Point defects in crystals that contain hafnium: computed density of states near the Fermi level and defect formation energy

This entry collects density of states near the Fermi level and defect formation energy of 14 point defects in crystals that contain hafnium, each obtained with PBEsol in VASP 6.6.1.

| crystal | crystal structure | defect | DOS within 0.4 eV of the Fermi level (states/eV per atom) | defect formation energy (eV) |
|---|---|---|---|---|
| Hf2Pd | I4/mmm | Pd-on-Hf antisite, cell of 27 atoms | 0.8 | 2.049 |
| Hf3Si2 | P4/mbm | Si vacancy, cell of 29 atoms | 0.7 | 1.473 |
| HfCo2Si2 | I4/mmm | Si vacancy, cell of 24 atoms | 0.7 | 3.564 |
| Hf2V2SiGe | P4mm | Hf vacancy (13-fold site), cell of 23 atoms | 0.6 | 4.767 |
| CaHfZnIr | F-43m | Ca-on-Zn antisite, cell of 32 atoms | 0.6 | 1.808 |
| HfW2 | cubic Laves | O interstitial, cell of 25 atoms | 0.5 | −2.212 |
| ZrHf2TiN4 | P2/m | Hf-on-Zr antisite, cell of 32 atoms | 0.4 | −0.095 |
| ZrHfTiN3 | P3m1 | Ti-on-Zr antisite, +1.5% biaxial strain in the (0001) plane, cell of 24 atoms | 0.4 | 0.356 |
| HfPtSi2 | Pmn2_1 | Hf vacancy, cell of 31 atoms | 0.3 | 2.431 |
| HfRu | Cmmm | H interstitial, −2% biaxial strain in the (110) plane, cell of 33 atoms | 0.3 | 0.392 |
| Hf2Si2PI | P4mm | Si-on-P antisite, cell of 24 atoms | 0.3 | 1.492 |
| Hf4BN3 | Pm-3m | B vacancy, cell of 31 atoms | 0.3 | 0.917 |
| HfTiSi4 | Amm2 | Si-on-Ti antisite, cell of 30 atoms | 0.3 | 4.124 |
| HfTa2C3 | P-3m1 | Hf vacancy, cell of 23 atoms | 0.3 | 6.571 |

The defect formation energy and the density of states near the Fermi level show no clear relation in this table.

Defect energies are given for neutral defects, with atoms exchanged with the pure elements.